This entry records mean nearest-neighbour distance, surface energy and work function of 7 films with (10-10) faces. The values were calculated with PBEsol, using GPAW.

```
crystal,crystal structure,film,mean nearest-neighbour distance (Å),surface energy (J/m²),work function (eV)
Hf(10-10),hcp,13.7 Å,3.0638,2.1,3.982
LuY(10-10),R-3m,7.0 Å,3.2768,1.2,3.214
Ru(10-10),hcp,9.3 Å,2.5924,3.4,4.859
WN(10-10),NiAs type,7.3 Å,2.1134,2.3,4.762
Al3CoNi2(10-10),P-3m1,3.5 Å,2.3468,2.3,4.266
TaMoN2(10-10),P-3m1,7.5 Å,2.1223,2.4,4.468
Na2Li4InSb(10-10),R-3m,6.9 Å,2.8295,0.6,3.133
```

Of the crystals listed, LuY(10-10) had the largest mean nearest-neighbour distance, 3.2768 Å, and WN(10-10) the smallest mean nearest-neighbour distance, 2.1134 Å. A tendency showed between work function and mean nearest-neighbour distance: as one rose, the other mostly fell. Against this tendency, Ru(10-10) had a larger work function than TaMoN2(10-10) (4.859 eV and 4.468 eV) but a larger mean nearest-neighbour distance (2.5924 Å and 2.1223 Å).